The table below lists the elastic constant C12, longitudinal speed of sound and lattice parameter a of 10 crystals of the Cu3Au type, all of which I calculated with PET-OMat-S in UPET.

```
crystal,C12 (GPa),longitudinal speed of sound (km/s),a (Å)
Ru3Ge,222,4.90,3.843
Ru3Mo,227,6.35,3.851
Fe3Au,118,3.99,3.770
FePd3,120,4.68,3.888
ScPd3,123,4.72,4.007
NbIr3,198,5.45,3.929
LaPd3,80,4.08,4.230
YPd3,100,4.37,4.126
Pd3Ge,143,4.79,3.931
Co3W,195,5.74,3.591
```

Of all the crystals in the table, Ru3Mo has the highest longitudinal speed of sound (6.35 km/s) and Fe3Au the lowest (3.99 km/s). As far as I can see, the elastic constant C12 tends to be higher where the longitudinal speed of sound is higher, with some exceptions.

An example that breaks the pattern is Co3W compared with Ru3Ge. Its longitudinal speed of sound (5.74 km/s) is higher than that of Ru3Ge (4.90 km/s), and still its elastic constant C12 (195 GPa) is lower than the 222 GPa of Ru3Ge. For ScPd3 4.72 km/s, YPd3 4.37 km/s, LaPd3 4.08 km/s, where only one element changes down a group, I found that the longitudinal speed of sound goes down with each step. For the 5 crystals that contain palladium, I got a mean longitudinal speed of sound of 4.53 km/s, compared with 5.29 km/s for all other crystals in the table.